We ran PBE0@PBE calculations in GPAW on 10 films that contain zinc and collected their electron affinity, ionisation energy and minimum direct gap in the table below. We did not relax the structures again here. They come from an earlier relaxation with PBEsol.

| crystal | crystal structure | film | electron affinity (eV) | ionisation energy (eV) | minimum direct gap (eV) |
|---|---|---|---|---|---|
| KLiZnS2(100) | I-4m2 | 5.9 Å | 2.6 | 5.63 | 3.13 |
| ZnSe2(110) | Pa-3 | 6.6 Å | 3.6 | 6.00 | 2.41 |
| ZnTe(10-10) | wurtzite | 3.7 Å | 2.5 | 6.24 | 3.79 |
| ZnCdSe2(010) | Cm | 4.1 Å | 3.0 | 6.98 | 4.02 |
| MgZnSe2(11-20) | P3m1 | 8.2 Å | 3.0 | 7.11 | 4.11 |
| ZnSe(11-20) | wurtzite | 4.0 Å | 2.6 | 7.12 | 4.49 |
| ZnS(10-10) | wurtzite | 9.8 Å | 2.9 | 7.17 | 4.26 |
| Zn4SeS3(010) | Cm | 9.6 Å | 2.8 | 7.17 | 4.33 |
| CdZnS2(11-20) | P3m1 | 7.9 Å | 3.3 | 7.25 | 3.95 |
| CaZnF4(010) | Cmmm | 14.1 Å | 2.6 | 10.27 | 7.68 |

On the whole, the ionisation energy goes up as the minimum direct gap goes up. Expect some exceptions. Take ZnSe(11-20) (minimum direct gap 4.49 eV, ionisation energy 7.12 eV) and CdZnS2(11-20) (minimum direct gap 3.95 eV, ionisation energy 7.25 eV). The first has the larger minimum direct gap, but its ionisation energy is lower, which goes against the trend. Of all the entries, CaZnF4(010) has the largest minimum direct gap, at 7.68 eV, and ZnSe2(110) has the smallest, at 2.41 eV.